# Density of states near the Fermi level and phonon-limited resistivity at 300 K of crystals of two elements

Listed below are 10 crystals of two elements together with their density of states near the Fermi level and phonon-limited resistivity at 300 K. All values were calculated with PBEsol using ABINIT.

| crystal | DOS within 0.2 eV of the Fermi level (states/eV per atom) | resistivity from phonons at 300 K (μΩ cm) |
|---|---|---|
| TiC (rock salt) | 0.2 | 12.95 |
| ReB2 (P6_3/mmc) | 0.2 | 5.76 |
| ScH2 (fluorite) | 0.2 | 11.44 |
| LiZn (Fd-3m) | 0.3 | 7.21 |
| TaC (rock salt) | 0.3 | 14.33 |
| SnAs (rock salt) | 0.3 | 8.07 |
| NbC (rock salt) | 0.4 | 18.85 |
| VH2 (fluorite) | 0.5 | 12.24 |
| ScIn3 (Cu3Au type) | 0.5 | 14.42 |
| BaLi5 (P6/mmm) | 0.8 | 51.73 |

For BaLi5, a phonon-limited resistivity at 300 K of 51.73 μΩ cm is calculated, which is the highest in the table. The lowest phonon-limited resistivity at 300 K is that of ReB2, 5.76 μΩ cm. A tendency can be seen for the density of states near the Fermi level to be higher in crystals whose phonon-limited resistivity at 300 K is higher. This does not hold for every pair. TiC has a higher phonon-limited resistivity at 300 K than LiZn (12.95 μΩ cm against 7.21 μΩ cm), but a lower density of states near the Fermi level (0.2 states/eV per atom against 0.3 states/eV per atom).